The following table gives 13 sheets that contain selenium together with their ionisation energy, electron affinity and band gap, as obtained from r2SCAN+D4 calculations run in VASP 6.6.1. Keep in mind that a different method, PBE+D3(BJ), was used to relax the crystal structures before these calculations were done.

| crystal | form | ionisation energy (eV) | electron affinity (eV) | band gap (eV) |
|---|---|---|---|---|
| Bi2Sb4Te6Se3 | 2 layers | 4.971 | 4.347 | 0.624 |
| BiSb3Te3Se3 | single layer | 5.180 | 4.654 | 0.527 |
| As2Se3 | 2 layers | 5.296 | 4.386 | 0.910 |
| Bi2Sb4Te3Se6 | 2 layers | 5.350 | 4.647 | 0.702 |
| GaSe | 4 layers | 5.488 | 3.923 | 1.565 |
| MgIn2Se4 | 2 layers | 5.607 | 4.571 | 1.036 |
| Bi2TeSe2 | 3 layers | 5.649 | 4.736 | 0.913 |
| Bi2Se3 | 2 layers | 5.759 | 5.006 | 0.753 |
| Bi4Se5S | 2 layers | 5.792 | 5.043 | 0.750 |
| Ga2SeS | 2 layers | 5.863 | 3.678 | 2.184 |
| Al2SeS | parallel, Se over Al | 6.050 | 3.997 | 2.053 |
| In3TeSeS | single layer | 6.091 | 4.128 | 1.963 |
| InSe | single layer | 6.303 | 4.197 | 2.106 |

A larger band gap and a smaller electron affinity tend to go together in these crystals, even if not every crystal fits the pattern. Not every pair follows this pattern. Compare Bi2TeSe2 and Bi2Sb4Te6Se3: Bi2TeSe2 has the larger band gap, 0.913 eV to 0.624 eV, and still its electron affinity, 4.736 eV, is larger than the 4.347 eV of Bi2Sb4Te6Se3. Bi4Se5S stands out with the largest electron affinity in the table (5.043 eV), while the smallest electron affinity belongs to Ga2SeS (3.678 eV). Averaged over the 6 crystals that contain bismuth, the electron affinity is 4.739 eV. For the remaining crystals the average is 4.126 eV.